Table of density, elastic constant C12 and Young's modulus for crystals that contain cobalt

For each of 7 crystals that contain cobalt, the table gives the density, elastic constant C12 and Young's modulus as calculated with MACE-MPA-0 in MACE.

```
crystal    structure  density (g/cm³)  C12 (GPa)  Young's modulus (GPa)
Co3Ni3WMo      P-6m2           11.195        160                    292
Ta2Co9Mo         R3m           11.430        169                    282
Ga4Co          Im-3m            6.646         59                    120
TiAlCoNi        P4mm            6.317        156                    170
CoNiPd          I4mm            9.858         89                    227
Fe4Co3Rh      P4/mmm            8.548         94                    256
Ta5CoMo4      P4/mmm           13.641        164                    211
```

Crystals with a higher density tend to have a higher elastic constant C12. A deviation: CoNiPd has density 9.858 g/cm³ and elastic constant C12 89 GPa, while TiAlCoNi has density 6.317 g/cm³ and elastic constant C12 156 GPa. Although the density of CoNiPd is higher, its elastic constant C12 is lower. The 3 crystals that contain molybdenum have a mean elastic constant C12 of 164 GPa, the remaining ones 100 GPa. The elastic constant C12 is highest for Ta2Co9Mo and lowest for Ga4Co, at 169 GPa and 59 GPa respectively.